The table below gives the density, formation energy and mean nearest-neighbour distance of 10 crystals of space group P3m1. All values come from PET-OMat-S calculations carried out in UPET 0.3.1.

| crystal | density (g/cm³) | formation energy (eV/atom) | mean nearest-neighbour distance (Å) |
|---|---|---|---|
| TiTa3C4 | 9.5 | −0.15 | 2.067 |
| Y3AlN4 | 4.4 | −1.42 | 2.130 |
| ZrNb3Mo2C3 | 7.8 | −0.40 | 2.178 |
| Zn2Be2SeS3 | 3.7 | −0.83 | 2.210 |
| AlIn5As3N3 | 5.6 | 0.04 | 2.321 |
| In2AsN | 5.9 | 0.12 | 2.325 |
| CuRhSbAs | 8.3 | −0.18 | 2.590 |
| MgCuTe2 | 4.8 | −0.38 | 2.647 |
| Cd4TeSe2S | 5.2 | −0.57 | 2.669 |
| ZnCd3Te4 | 5.5 | −0.45 | 2.797 |

Among these crystals, ZnCd3Te4 has the largest mean nearest-neighbour distance, 2.797 Å, and TiTa3C4 the smallest, 2.067 Å. In this table the mean nearest-neighbour distance and the density show no clear relation.